The table below lists the phonon-limited resistivity at 300 K and transverse speed of sound of 14 crystals of the CsCl type, calculated with PBEsol in the unnamed code.

<table>
<tr><th>crystal</th><th>resistivity from phonons at 300 K (μΩ cm)</th><th>transverse speed of sound (km/s)</th></tr>
<tr><td>LuAu</td><td>18.6</td><td>1.69</td></tr>
<tr><td>InPd</td><td>12.5</td><td>1.77</td></tr>
<tr><td>LuAg</td><td>13.8</td><td>1.83</td></tr>
<tr><td>LiLu</td><td>29.1</td><td>1.86</td></tr>
<tr><td>LaMg</td><td>41.1</td><td>2.19</td></tr>
<tr><td>ScCd</td><td>22.0</td><td>2.42</td></tr>
<tr><td>HfRu</td><td>5.6</td><td>2.73</td></tr>
<tr><td>ZrOs</td><td>4.1</td><td>2.78</td></tr>
<tr><td>VMo</td><td>5.1</td><td>2.96</td></tr>
<tr><td>ZrRu</td><td>6.4</td><td>3.00</td></tr>
<tr><td>TiOs</td><td>3.9</td><td>3.21</td></tr>
<tr><td>LiMg</td><td>6.8</td><td>3.64</td></tr>
<tr><td>TiRu</td><td>5.1</td><td>3.65</td></tr>
<tr><td>RuSi</td><td>4.4</td><td>3.77</td></tr>
</table>

Of the crystals in the table, RuSi has the highest transverse speed of sound (3.77 km/s) and LuAu the lowest (1.69 km/s). A tendency can be observed for the phonon-limited resistivity at 300 K to be lower in crystals whose transverse speed of sound is higher, though not without exceptions. The tendency does not hold for LiMg and ZrOs. The transverse speed of sound is 3.64 km/s for LiMg and 2.78 km/s for ZrOs, but the phonon-limited resistivity at 300 K of LiMg, 6.8 μΩ cm, is higher than the 4.1 μΩ cm of ZrOs. A mean transverse speed of sound of 1.79 km/s is found for the 3 crystals that contain lutetium, compared with 2.92 km/s for the rest of the table.